Calculated volume per atom, Young's modulus and elastic constant C11 of crystals that contain tellurium

The 16 crystals that contain tellurium in the table were treated with PBEsol in VASP, and their volume per atom, Young's modulus and elastic constant C11 are given as calculated. Calculations of this kind do not show whether all of these crystals can be made, and some of them exist only on paper.

```json
[
  {"crystal": "TiPbTeO2 (P4mm)", "volume per atom (Å³)": 19.13, "Young's modulus (GPa)": 95, "C11 (GPa)": 188.8},
  {"crystal": "Al2TeC (R3m)", "volume per atom (Å³)": 18.98, "Young's modulus (GPa)": 84, "C11 (GPa)": 134.7},
  {"crystal": "Zn6TeS5 (P3m1)", "volume per atom (Å³)": 20.57, "Young's modulus (GPa)": 83, "C11 (GPa)": 117.7},
  {"crystal": "Ge2SnTe3 (P3m1)", "volume per atom (Å³)": 27.85, "Young's modulus (GPa)": 74, "C11 (GPa)": 95.8},
  {"crystal": "Li2InPTe (P4/mmm)", "volume per atom (Å³)": 21.20, "Young's modulus (GPa)": 52, "C11 (GPa)": 93.4},
  {"crystal": "MgZn2TeSe2 (P3m1)", "volume per atom (Å³)": 25.58, "Young's modulus (GPa)": 53, "C11 (GPa)": 86.7},
  {"crystal": "SrTe (rock salt)", "volume per atom (Å³)": 36.18, "Young's modulus (GPa)": 54, "C11 (GPa)": 86.2},
  {"crystal": "GaHgSbTe (R3m)", "volume per atom (Å³)": 31.37, "Young's modulus (GPa)": 55, "C11 (GPa)": 74.4},
  {"crystal": "ZnHg2Te2S (P3m1)", "volume per atom (Å³)": 29.14, "Young's modulus (GPa)": 44, "C11 (GPa)": 74.0},
  {"crystal": "LaTe (NiAs type)", "volume per atom (Å³)": 33.28, "Young's modulus (GPa)": 67, "C11 (GPa)": 72.8},
  {"crystal": "CdTe (NiAs type)", "volume per atom (Å³)": 27.43, "Young's modulus (GPa)": 32, "C11 (GPa)": 68.9},
  {"crystal": "Mg2Cd2HgTe5 (R3m)", "volume per atom (Å³)": 33.97, "Young's modulus (GPa)": 35, "C11 (GPa)": 61.3},
  {"crystal": "Mg3Te2Se (P3m1)", "volume per atom (Å³)": 30.85, "Young's modulus (GPa)": 34, "C11 (GPa)": 59.5},
  {"crystal": "CdTe (zinc blende)", "volume per atom (Å³)": 34.22, "Young's modulus (GPa)": 38, "C11 (GPa)": 52.7},
  {"crystal": "CuTeCN (R3m)", "volume per atom (Å³)": 22.83, "Young's modulus (GPa)": 38, "C11 (GPa)": 52.2},
  {"crystal": "Na2Cd3Te4 (P-43m)", "volume per atom (Å³)": 33.53, "Young's modulus (GPa)": 23, "C11 (GPa)": 40.6}
]
```

Crystals with a higher elastic constant C11 tend to have a higher Young's modulus as well. The trend does not hold for Li2InPTe relative to LaTe. The elastic constant C11 is higher for Li2InPTe (93.4 GPa) than for LaTe (72.8 GPa), while the Young's modulus is lower for Li2InPTe (52 GPa) than for LaTe (67 GPa).

Another counterexample concerns CdTe (NiAs type) and CuTeCN. Although CdTe (NiAs type) has the higher elastic constant C11 of the two (68.9 GPa versus 52.2 GPa), its Young's modulus is lower (32 GPa versus 38 GPa). The Young's modulus ranges from 23 GPa for Na2Cd3Te4 to 95 GPa for TiPbTeO2.